Below are minimum direct gaps of 6 crystals that contain copper, calculated with HSE06+D3(BJ) using the unnamed plane-wave code. The calculations start from structures already relaxed with PBEsol. Only the mean atomic mass is not calculated. It is fixed by the formula.

\begin{tabular}{lrr}
\hline
crystal & minimum direct gap (eV) & mean atomic mass (u) \\
\hline
Cu2O (Pn-3m) & 2.061 & 47.7 \\
Zn2GaCuS4 (I-42m) & 2.674 & 49.0 \\
TiCdCu2S4 (I-42m) & 1.933 & 52.0 \\
CuAgBr2 (R-3m) & 1.803 & 82.8 \\
Cu3AgO2 (R-3m) & 1.979 & 55.1 \\
Li4CuAuSb2 (R3m) & 0.627 & 66.5 \\
\hline
\end{tabular}

Zn2GaCuS4 and Li4CuAuSb2 mark the two ends of the range in minimum direct gap, with 2.674 eV and 0.627 eV. Crystals with a higher mean atomic mass mostly have a smaller minimum direct gap. Compare Zn2GaCuS4 with Cu2O. Zn2GaCuS4 has the higher mean atomic mass, 49.0 u against 47.7 u, and still its minimum direct gap of 2.674 eV is larger than the 2.061 eV of Cu2O.